Below, the table shows the extinction coefficient at 193 nm, reflectance at 589 nm and minimum direct gap of 9 crystals of four elements, as we calculate them with mBJ in VASP 6.6.1. We first relax all structures with r2SCAN and then carry out the calculations on them. We obtain the mean atomic mass from the formula, not from the calculations. Some of these crystals exist only on paper, and calculations like these do not reveal whether all of them can be made.

| crystal | extinction coefficient at 193 nm | reflectance at 589 nm (%) | mean atomic mass (u) | minimum direct gap (eV) |
|---|---|---|---|---|
| Mg4ZnCdO6 (P-3m1) | 0.332 | 7.10 | 31 | 3.7 |
| Mg4ZnHgO6 (P-3m1) | 0.411 | 10.85 | 38 | 2.0 |
| TaNbIn2O8 (P2) | 0.946 | 11.86 | 53 | 4.6 |
| Y2TaNbO8 (P2) | 0.837 | 12.36 | 48 | 4.5 |
| LuScC3N6 (Cm) | 0.990 | 14.48 | 31 | 3.2 |
| YScC3N6 (Cm) | 1.054 | 14.60 | 23 | 3.2 |
| AlGa4In3N8 (Pm) | 0.902 | 17.52 | 48 | 1.9 |
| ZrTiPb2O6 (P4/mmm) | 1.538 | 18.88 | 65 | 2.4 |
| AlGa4In3P8 (Pm) | 2.828 | 26.46 | 56 | 1.8 |

- The highest extinction coefficient at 193 nm we find is that of AlGa4In3P8, 2.828, and the lowest extinction coefficient at 193 nm is that of Mg4ZnCdO6, 0.332.
- The extinction coefficient at 193 nm and the reflectance at 589 nm mostly rise together: a higher extinction coefficient at 193 nm usually comes with a higher reflectance at 589 nm.
- LuScC3N6 does not follow this trend. Its extinction coefficient at 193 nm is higher than that of AlGa4In3N8 (0.990 against 0.902), but its reflectance at 589 nm is lower (14.48 % against 17.52 %).